# Maximum shift of a host atom, outward shift of the neighbours and defect formation energy of point defects in crystals that contain titanium: calculated values

I calculated the maximum shift of a host atom, outward shift of the neighbours and defect formation energy of 17 point defects in crystals that contain titanium with SevenNet-l3i5, using SevenNet, and the values are collected below.

```
crystal    crystal structure                                                                      defect  max. shift of a host atom (Å)  mean outward shift of neighbours (Å)  defect formation energy (eV)
Hf4TiN5               I4/mmm                                  N vacancy (next to 6 Hf), cell of 49 atoms                          0.041                                −0.022                         3.073
TiRu               CsCl type                                                Ti vacancy, cell of 31 atoms                          0.051                                 0.021                         1.645
Hf2TiCN2              I4/mmm                                           C-on-N antisite, cell of 30 atoms                          0.068                                −0.023                         1.646
Hf3TiC4                 R-3m                                  Hf vacancy (site 2 of 2), cell of 31 atoms                          0.074                                 0.072                         8.218
Ba2TiSnO6               Amm2                                                Ba vacancy, cell of 29 atoms                          0.113                                 0.066                         8.335
HfTiO4                P2_1/m                                         Ti-on-Hf antisite, cell of 24 atoms                          0.137                                −0.082                         1.294
ZrTi3O8                 Cmmm                           Zr-on-Ti antisite (site 1 of 2), cell of 24 atoms                          0.138                                 0.104                        −0.639
HfTi2N3               I4/mmm                                                Ti vacancy, cell of 29 atoms                          0.147                                 0.103                         2.775
ZrTiN2                  Amm2                                  Ti vacancy (site 1 of 3), cell of 23 atoms                          0.153                                 0.120                         3.004
TiPt                    Pmma                                                Ti vacancy, cell of 31 atoms                          0.185                                −0.042                         2.082
Ti2ZnPd               P4/mmm  Zn-on-Ti antisite, +2% biaxial strain in the (001) plane, cell of 32 atoms                          0.199                                 0.013                        −0.183
HfTiSi4                 F222                                                Hf vacancy, cell of 35 atoms                          0.257                                −0.129                         3.247
Ti3Be2Ga               P-3m1           Be-on-Ti antisite (next to 6 Be, 2 Ga and 6 Ti), cell of 36 atoms                          0.299                                −0.075                         0.820
Ti2SiGe                 P2/m                                         Si-on-Ge antisite, cell of 24 atoms                          0.304                                −0.030                        −0.091
Li2TiF6             P4_2/mnm                                   F vacancy (site 2 of 2), cell of 35 atoms                          0.374                                 0.257                         4.402
HfTiPb2O6               P4mm                         O vacancy (next to 1 Hf and 1 Ti), cell of 29 atoms                          0.498                                 0.100                         5.341
La2Ti2O7              Cmc2_1                                   O vacancy (site 1 of 7), cell of 43 atoms                          0.821                                −0.025                         4.919
```

I find no clear link between the maximum shift of a host atom and the defect formation energy in this set. The O vacancy in La2Ti2O7 has the largest maximum shift of a host atom in the table (0.821 Å), and the N vacancy in Hf4TiN5 has the smallest maximum shift of a host atom (0.041 Å). All defects are neutral. Their energies are for atoms exchanged with the pure elements.